For 9 crystals that contain rhodium, the Sommerfeld coefficient and maximum lasting d-shell moment were calculated in w2dynamics at the PBEsol+DMFT level and are listed below. Structures used here had been relaxed beforehand with r2SCAN. The calculations assume a paramagnet at 600 K. Mean atomic masses were derived from the formulas, not obtained from the calculations.

<table>
<tr><th>crystal</th><th>Sommerfeld coefficient γ (mJ/(K²·mol of atoms))</th><th>mean atomic mass (u)</th><th>max. lasting moment of a d shell (μB)</th></tr>
<tr><td>V3Rh5 (Amm2)</td><td>3.3</td><td>83</td><td>0.53</td></tr>
<tr><td>Ni2Rh7 (P-31m)</td><td>6.0</td><td>93</td><td>0.24</td></tr>
<tr><td>CuRh2 (I4/mmm)</td><td>4.5</td><td>90</td><td>0.19</td></tr>
<tr><td>BaRh2As2 (I4/mmm)</td><td>1.8</td><td>99</td><td>0.08</td></tr>
<tr><td>Ta2Al3Rh (P6_3/mmc)</td><td>1.7</td><td>91</td><td>0.06</td></tr>
<tr><td>NaLuRhSb (P-43m)</td><td>0.8</td><td>106</td><td>0.06</td></tr>
<tr><td>TaRh3 (Cu3Au type)</td><td>1.3</td><td>122</td><td>0.05</td></tr>
<tr><td>VRh12Sb3 (Im-3m)</td><td>1.3</td><td>103</td><td>0.04</td></tr>
<tr><td>Li2AlRh (F-43m)</td><td>0.8</td><td>36</td><td>0.04</td></tr>
</table>

As a general tendency, a larger Sommerfeld coefficient goes with a larger maximum lasting d-shell moment in this table. One exception: VRh12Sb3 has the larger Sommerfeld coefficient (1.3 mJ/(K²·mol of atoms) against 0.8 mJ/(K²·mol of atoms) for NaLuRhSb), yet its maximum lasting d-shell moment (0.04 μB) is smaller than that of NaLuRhSb (0.06 μB).